Computed distance to the site's neighbours, change in volume per atom and maximum gap near the Fermi level for mercury-doped crystals

Here are 10 mercury-doped crystals. Their distance to the site's neighbours, change in volume per atom and maximum gap near the Fermi level were calculated with r2SCAN+D3(BJ) in the unnamed plane-wave code.

```json
[
  {"crystal": "CdTe", "crystal structure": "P3_121", "defect": "Hg-doped, cell of 24 atoms", "mean distance to neighbours (Å)": 2.868, "change in volume (%)": 0.081, "max. gap near the Fermi level (eV)": 0.5},
  {"crystal": "ZnCdSi2As4", "crystal structure": "I-4", "defect": "Hg-doped, cell of 64 atoms", "mean distance to neighbours (Å)": 2.617, "change in volume (%)": 0.704, "max. gap near the Fermi level (eV)": 1.3},
  {"crystal": "CdS", "crystal structure": "wurtzite", "defect": "Hg-doped, cell of 36 atoms", "mean distance to neighbours (Å)": 2.555, "change in volume (%)": 0.135, "max. gap near the Fermi level (eV)": 1.5},
  {"crystal": "GaInP2", "crystal structure": "R3m", "defect": "Hg-doped, cell of 28 atoms", "mean distance to neighbours (Å)": 2.499, "change in volume (%)": -0.488, "max. gap near the Fermi level (eV)": 1.0},
  {"crystal": "ZnS", "crystal structure": "P6_3mc", "defect": "Hg-doped, cell of 48 atoms", "mean distance to neighbours (Å)": 2.497, "change in volume (%)": 1.197, "max. gap near the Fermi level (eV)": 2.5},
  {"crystal": "MgInAg2F7", "crystal structure": "Imma", "defect": "Hg-doped, cell of 44 atoms", "mean distance to neighbours (Å)": 2.313, "change in volume (%)": -0.314, "max. gap near the Fermi level (eV)": 1.7},
  {"crystal": "BP", "crystal structure": "wurtzite", "defect": "Hg-doped, cell of 72 atoms", "mean distance to neighbours (Å)": 2.309, "change in volume (%)": 2.436, "max. gap near the Fermi level (eV)": 0.7},
  {"crystal": "GaInO3", "crystal structure": "P6_3/mmc", "defect": "Hg-doped, cell of 40 atoms", "mean distance to neighbours (Å)": 2.274, "change in volume (%)": 0.782, "max. gap near the Fermi level (eV)": 1.3},
  {"crystal": "AlGa3O6", "crystal structure": "R3", "defect": "Hg-doped, cell of 40 atoms", "mean distance to neighbours (Å)": 2.227, "change in volume (%)": 2.651, "max. gap near the Fermi level (eV)": 2.9},
  {"crystal": "Ag2BiO3", "crystal structure": "Pc", "defect": "Hg-doped, cell of 24 atoms", "mean distance to neighbours (Å)": 2.031, "change in volume (%)": 2.530, "max. gap near the Fermi level (eV)": 0.7}
]
```

The distance to the site's neighbours and the change in volume per atom tend to move in opposite directions: larger distance to the site's neighbours, smaller change in volume per atom. Compare Hg-doped ZnCdSi2As4 and Hg-doped MgInAg2F7: the distance to the site's neighbours of Hg-doped ZnCdSi2As4 is larger (2.617 Å against 2.313 Å), while its change in volume per atom is larger (0.704 % against −0.314 %). Mean distance to the site's neighbours: 2.680 Å for the 3 crystals that contain cadmium, 2.307 Å for the others.